### Calculated values of mean nearest-neighbour distance, degree of spin polarisation near the Fermi level and maximum atomic spin moment for crystals of three elements

Using VASP 6.6.1 with PBEsol, I obtained the mean nearest-neighbour distance, degree of spin polarisation near the Fermi level and maximum atomic spin moment of 9 crystals of three elements, listed in the table below.

| crystal | structure | mean nearest-neighbour distance (Å) | degree of spin polarisation (%) | max. spin moment of an atom (μB) |
|---|---|---|---|---|
| Ta2VN3 | Immm | 2.12 | 13.19 | 0.84 |
| CoMoGe | P-62m | 2.41 | 17.46 | 0.71 |
| Fe5Co2Ni3 | P4/mmm | 2.47 | 29.10 | 2.55 |
| Mn2Co2N | Cmmm | 1.88 | 37.95 | 2.35 |
| VMoO5 | Amm2 | 1.85 | 58.54 | 0.42 |
| Sr3Fe2O5 | Immm | 2.09 | 70.31 | 2.32 |
| TbZn2Ge | Heusler | 2.87 | 75.80 | 5.61 |
| EuAl2Si2 | P-3m1 | 2.60 | 85.85 | 6.49 |
| FePb3S4 | Cmmm | 2.69 | 96.76 | 3.29 |

The mean nearest-neighbour distance ranges from 1.85 Å for VMoO5 to 2.87 Å for TbZn2Ge. Looking at the mean nearest-neighbour distances and maximum atomic spin moments together, a larger mean nearest-neighbour distance is mostly accompanied by a larger maximum atomic spin moment. The tendency does not hold for CoMoGe and Mn2Co2N. The mean nearest-neighbour distance of CoMoGe is larger (2.41 Å, against 1.88 Å for Mn2Co2N). Its maximum atomic spin moment is smaller (0.71 μB, against 2.35 μB).